The table below lists the mean nearest-neighbour distance and effective electron mass of 12 crystals that contain oxygen, all calculated with PBEsol in VASP.

```
crystal             mean nearest-neighbour distance (Å)  electron mass (mₑ)
LaAlAu2O4 (C2/m)                                  1.995               0.309
Sc2Zr2O7 (Fd-3m)                                  2.099               0.649
ZrHfPb2O6 (Imm2)                                  2.096               0.333
Mg2SiGeO6 (Cc)                                    1.752               0.415
Na2WO4 (spinel)                                   1.965               0.520
Li4SnO4 (I4/m)                                    1.952               0.566
Na6WPbO8 (P2)                                     2.116               0.637
Rb4AlGa3O8 (P-4m2)                                2.183               0.344
YGa3Cu4O8 (C2/m)                                  1.887               0.484
CaZrO3 (P4mm)                                     2.088               0.644
ZrSnO4 (C2)                                       1.944               0.789
ZrHfTi2O8 (I-4m2)                                 1.848               1.259
```

In this table, the effective electron mass and the mean nearest-neighbour distance show no clear relation to each other. The mean nearest-neighbour distance ranges from 1.752 Å for Mg2SiGeO6 up to 2.183 Å for Rb4AlGa3O8.